# Point defects in crystals that contain copper: maximum atomic spin moment and density of states near the Fermi level

For 12 point defects in crystals that contain copper, the table gives the maximum atomic spin moment and density of states near the Fermi level as calculated with r2SCAN in the unnamed plane-wave code. We relax the crystal structures with PBEsol before these calculations.

| crystal | crystal structure | defect | max. spin moment of an atom (μB) | DOS within 0.4 eV of the Fermi level (states/eV per atom) |
|---|---|---|---|---|
| MnCu2SnS4 | I-42m | Cd-doped, cell of 32 atoms | 3.98 | 0.146 |
| Sr3Fe2CuO6 | P4/mmm | Sr vacancy (site 2 of 2), cell of 47 atoms | 3.06 | 0.185 |
| MnGaCu2Te4 | I-4 | Sn-doped, cell of 32 atoms | 4.11 | 0.257 |
| ZnCu7 | P2/m | Fe-doped, cell of 32 atoms | 2.78 | 0.326 |
| Cr2CuS4 | spinel | Cu-on-Cr antisite, cell of 28 atoms | 2.59 | 0.377 |
| NiCu3Pt | R3m | 4.76% Mn | 3.86 | 0.579 |
| Mn6AlCuC2 | P4/mmm | Fe-doped, cell of 40 atoms | 2.70 | 0.582 |
| Fe2Co3Cu3 | P4mm | Fe-on-Cu antisite (next to 2 Co, 6 Cu and 4 Fe), cell of 32 atoms | 2.95 | 0.661 |
| Co5Cu | Pmn2_1 | 10% Fe | 2.84 | 0.723 |
| AlCoNiCu | I-4m2 | Co-on-Al antisite, cell of 32 atoms | 1.87 | 0.730 |
| Co7Cu3 | Amm2 | 14.3% Ni | 1.97 | 0.752 |
| Hf2CoCu | P4/mmm | Hf-on-Co antisite, cell of 32 atoms | 1.37 | 0.783 |

Crystals with a higher density of states near the Fermi level mostly have a smaller maximum atomic spin moment. Compare the Fe-on-Cu antisite in Fe2Co3Cu3 with the Cu-on-Cr antisite in Cr2CuS4: the Fe-on-Cu antisite in Fe2Co3Cu3 has the higher density of states near the Fermi level, 0.661 states/eV per atom against 0.377 states/eV per atom, while its maximum atomic spin moment of 2.95 μB is larger than the 2.59 μB of the Cu-on-Cr antisite in Cr2CuS4.